For 6 platinum-doped crystals that contain antimony, change in volume per atom and distance to the site's neighbours were computed at the r2SCAN level using the unnamed code and are summarized in the table.

| crystal | crystal structure | defect | change in volume (%) | mean distance to neighbours (Å) |
|---|---|---|---|---|
| Zr3Ni3Sb4 | I-43d | Pt-doped, cell of 40 atoms | 1.152 | 2.75 |
| AuSb2 | Pa-3 | Pt-doped, cell of 24 atoms | -1.261 | 2.72 |
| Ni9Sn2Sb | P4/mmm | Pt-doped, cell of 48 atoms | 1.005 | 2.67 |
| InSb | zinc blende | Pt-doped, cell of 32 atoms | -1.940 | 2.58 |
| GaSb | zinc blende | Pt-doped, cell of 32 atoms | -0.524 | 2.57 |
| CuSbS2 | Pnma | Pt-doped, cell of 32 atoms | 1.491 | 2.48 |

The distance to the site's neighbours of Pt-doped Zr3Ni3Sb4, 2.75 Å, is the maximum of the set. The minimum, 2.48 Å, belongs to Pt-doped CuSbS2. No clear relation between change in volume per atom and distance to the site's neighbours is apparent in this set.